For 10 crystals that contain niobium, we calculated the minimum optical phonon frequency, mean nearest-neighbour distance and maximum zone-centre phonon frequency without LO shift with PET-OMAD-S, using UPET. The results are given below.

| crystal | structure | min. optical phonon at Γ (cm⁻¹) | mean nearest-neighbour distance (Å) | max. phonon at Γ, no LO shift (cm⁻¹) |
|---|---|---|---|---|
| HfNb3 | P-6m2 | -88 | 2.9625 | 216 |
| TiNbAl2 | Heusler | 171 | 2.7547 | 331 |
| NbPdSi | Pnma | 106 | 2.4947 | 378 |
| ZrNbN2 | Pmm2 | 192 | 2.2328 | 548 |
| Ta3Nb5N8 | Pm | 148 | 2.1860 | 662 |
| TaNb2WC2 | P3m1 | 47 | 2.1569 | 662 |
| Ta3NbCN3 | Cm | 82 | 2.0164 | 665 |
| Nb2V2WC5 | R-3m | 73 | 2.1355 | 694 |
| ZrNb3CN3 | Amm2 | 72 | 2.1683 | 706 |
| Li2NbVO6 | R-3 | -305 | 1.9016 | 855 |

Values of the mean nearest-neighbour distance lie between 1.9016 Å, for Li2NbVO6, and 2.9625 Å, for HfNb3. Where the maximum zone-centre phonon frequency without LO shift is higher, the mean nearest-neighbour distance is usually smaller. Compared with Ta3NbCN3, ZrNb3CN3 has a higher maximum zone-centre phonon frequency without LO shift (706 cm⁻¹ against 665 cm⁻¹) but a larger mean nearest-neighbour distance (2.1683 Å against 2.0164 Å), contrary to the trend. Negative entries in the table denote imaginary phonon frequencies, which indicate that the structure is not stable in this form.